We begin with a table of 10 crystals that contain arsenic and their volume per atom, formation energy and density. The values come from calculations with PBE+D3, carried out in GPAW.

| crystal | structure | volume per atom (Å³) | formation energy (eV/atom) | density (g/cm³) |
|---|---|---|---|---|
| In4SbAs2P | Pm | 29.4 | -0.2049 | 5.37 |
| AlGaSbAs | P3m1 | 26.5 | -0.2283 | 4.60 |
| GaIn2As3 | I-4m2 | 26.9 | -0.2739 | 5.39 |
| GaInAs2 | R3m | 26.1 | -0.2804 | 5.32 |
| Ga4SbAs2P | Pm | 24.1 | -0.2992 | 5.00 |
| Al3SbAs2 | P3m1 | 25.2 | -0.3399 | 3.87 |
| Al4SbAs3 | Amm2 | 24.7 | -0.3716 | 3.82 |
| Al4SbAs2P | Pm | 23.9 | -0.4108 | 3.56 |
| AsI3 | R-3 | 38.2 | -0.5013 | 4.96 |
| Al2AsP | P3m1 | 21.9 | -0.5482 | 3.04 |

- There is a tendency in the table for the formation energy to be higher where the density is higher.
- GaInAs2 and AlGaSbAs are one example that goes against this tendency. GaInAs2 has the higher density (5.32 g/cm³ against 4.60 g/cm³), but its formation energy is lower: -0.2804 eV/atom against -0.2283 eV/atom.
- Of all the crystals listed, GaIn2As3 has the highest density, at 5.39 g/cm³. The lowest density belongs to Al2AsP, at 3.04 g/cm³.
- The series Al4SbAs2P 3.56 g/cm³, Ga4SbAs2P 5.00 g/cm³, In4SbAs2P 5.37 g/cm³ differs in a single element, taken further down the same group each time. Along it the density grows at every step.